Logged here are 11 crystals that contain niobium with their volume per atom and elastic constant C44, computed at the PET-OMat-S level using UPET 0.3.1.

| crystal | structure | volume per atom (Å³) | C44 (GPa) |
|---|---|---|---|
| Ta2Nb3 | R-3m | 18.29 | 29.9 |
| Ta2NbMo3 | P4/mmm | 16.87 | 41.4 |
| NbMo3 | P4/mmm | 16.35 | 72.3 |
| NbMo3 | Fm-3m | 16.33 | 73.7 |
| NbMnP2 | P-3m1 | 14.73 | 169.2 |
| TiNb2Cu6Pt | P4mm | 13.99 | 91.5 |
| Sr2TiNbO6 | P4/mmm | 13.02 | 77.8 |
| Nb2Co9W | R3m | 11.89 | 104.6 |
| Ta4Nb3C7 | R3m | 11.32 | 205.9 |
| HfTaNb2N4 | P-6m2 | 11.04 | 150.2 |
| Ti2Nb3CrN6 | P3m1 | 10.17 | 153.1 |

Volume per atom runs from 10.17 Å³ for Ti2Nb3CrN6 up to 18.29 Å³ for Ta2Nb3. There is a general tendency in the table for a higher elastic constant C44 to go with a smaller volume per atom, although it does not hold for every pair. Compare NbMnP2 and Nb2Co9W. Although NbMnP2 has the higher elastic constant C44 (169.2 GPa, with 104.6 GPa for Nb2Co9W), its volume per atom is larger, at 14.73 Å³ against 11.89 Å³. The same happens with Ta4Nb3C7 and Ti2Nb3CrN6. With 205.9 GPa for Ta4Nb3C7 against 153.1 GPa for Ti2Nb3CrN6, Ta4Nb3C7 has the higher elastic constant C44, and still its volume per atom (11.32 Å³) is larger than that of Ti2Nb3CrN6 (10.17 Å³). Averaged over the 3 crystals that contain molybdenum, the volume per atom is 16.52 Å³. For the remainder the average is 13.06 Å³. These results do not establish that each crystal can be made. Some have only ever been proposed on paper.